**Worked example with crystals that contain arsenic and their band gaps**

For this exercise we took 10 crystals that contain arsenic and calculated their band gaps with PBE0, using VASP. The results are in the table. The structures used here came from an earlier relaxation with r2SCAN. The mean atomic mass depended only on the formula, so it was not part of the calculated results.

| crystal | mean atomic mass (u) | band gap (eV) |
|---|---|---|
| ScAg2AsS4 (P2/m) | 58.0 | 1.46 |
| AlInAs2 (R3m) | 72.9 | 1.94 |
| AlAs (Pa-3) | 51.0 | 1.71 |
| GaAsS4 (I-4) | 45.5 | 3.64 |
| ZnSiSbAs (I2_12_12_1) | 72.5 | 1.63 |
| NaAsCO (R3m) | 31.5 | 4.34 |
| Al2In3As3P2 (R3m) | 68.5 | 1.99 |
| Ga2AsP (Pmn2_1) | 61.3 | 2.62 |
| AlGa3Sb2As2 (Pmm2) | 78.7 | 1.68 |
| Ga2SbAs (Pmn2_1) | 84.0 | 1.39 |

The band gap was largest for NaAsCO at 4.34 eV and smallest for Ga2SbAs at 1.39 eV. When we sorted the crystals by mean atomic mass, the band gap mostly went the other way: where the mean atomic mass was higher, the band gap was usually smaller.

The trend did not hold for every pair. AlInAs2 had the higher mean atomic mass (72.9 u against 58.0 u), yet its band gap (1.94 eV) was larger than that of ScAg2AsS4 (1.46 eV). We found a further exception when we compared Al2In3As3P2 with AlAs. The mean atomic mass of Al2In3As3P2 was higher, at 68.5 u against 51.0 u, while its band gap was larger, at 1.99 eV against 1.71 eV. The mean band gap was 1.57 eV for the 3 crystals that contain antimony and 2.53 eV for all the others.